Listed below are the mean nearest-neighbour distance and work function of 8 films with (001) faces. None of the values is taken from experiment: each was calculated with PBEsol, with CP2K used for the runs.

```
crystal       crystal structure                     film  mean nearest-neighbour distance (Å)  work function (eV)
LaNiBN(001)              P4/nmm                    7.5 Å                               1.9202                 2.2
TiGe2(001)                 Fddd                    6.5 Å                               2.6587                 4.4
InNi2(001)                    –   7 Å, Ni at the surface                               2.4020                 4.1
In(001)                       –   7 Å, In at the surface                               3.2683                 4.2
HfN(001)              rock salt                   11.2 Å                               2.2046                 2.3
TaV2B3(001)                   –   9 Å, Ta at the surface                               1.9979                 3.9
YNi(001)                   Pnma                   11.0 Å                               2.5833                 3.2
Al4CuRh(001)                  –  13 Å, Rh at the surface                               2.5521                 4.6
```

The mean nearest-neighbour distance and the work function are seen to rise together in most cases, so that crystals with a larger mean nearest-neighbour distance tend to show a larger work function. Exceptions do occur. For In(001), a mean nearest-neighbour distance of 3.2683 Å is found together with a work function of 4.2 eV, and for Al4CuRh(001), a mean nearest-neighbour distance of 2.5521 Å together with a work function of 4.6 eV. Thus In(001) has the larger mean nearest-neighbour distance, but its work function is smaller. A similar mean nearest-neighbour distance does not guarantee a similar work function. For YNi(001) and Al4CuRh(001), the mean nearest-neighbour distance is 2.5833 Å and 2.5521 Å, but the work function is 3.2 eV and 4.6 eV.